**Calculated formation energy, volume per atom, Young's modulus and bulk modulus for crystals that contain magnesium**

This table holds calculated formation energy, volume per atom, Young's modulus and bulk modulus for 13 crystals that contain magnesium. The method was MACE-MPA-0, and the program was MACE 0.3.16.

```
crystal              formation energy (eV/atom)  volume per atom (Å³)  Young's modulus (GPa)  bulk modulus (GPa)
MgCd3HgTe5 (Imm2)                         −0.51                  36.5                     33                33.5
Mg3ZnHg2Se6 (P1)                          −0.81                  27.8                     45                44.4
Mg2Zn2TeSe2S (Fmm2)                       −0.92                  26.0                     51                48.3
Mg4Ta2S9 (P-3c1)                          −1.11                  20.4                     44                65.7
Mg2Ge2AsP3 (C2)                           −0.31                  23.0                     62                68.5
Mg6ZnCdS8 (Cmmm)                          −1.19                  18.0                    105                71.5
Mg4ZnS5 (I4/m)                            −1.24                  17.5                    115                73.0
MgSi2O4 (Imma)                            −2.37                  10.9                    108                98.2
Mg4GeSnO8 (P3m1)                          −2.32                  12.0                    102               102.9
MgZrO3 (R-3)                              −3.21                  12.1                    177               139.5
Mg4Ta2O9 (P3c1)                           −2.97                  11.2                    207               153.2
Mg5Zn2O7 (C2/m)                           −2.44                   9.8                    242               156.8
MgGeO3 (R32)                              −2.22                  10.0                    234               164.9
```

At the ends of the formation energy range stand MgZrO3, with −3.21 eV/atom, and Mg2Ge2AsP3, with −0.31 eV/atom. Crystals with a higher bulk modulus mostly have a lower formation energy. MgGeO3 and MgZrO3 go against this tendency. The bulk modulus of MgGeO3 is 164.9 GPa and that of MgZrO3 is 139.5 GPa, but the formation energy of MgGeO3, −2.22 eV/atom, is higher than that of MgZrO3, −3.21 eV/atom. The 6 crystals that contain oxygen have a mean formation energy of −2.59 eV/atom, the others one of −0.87 eV/atom.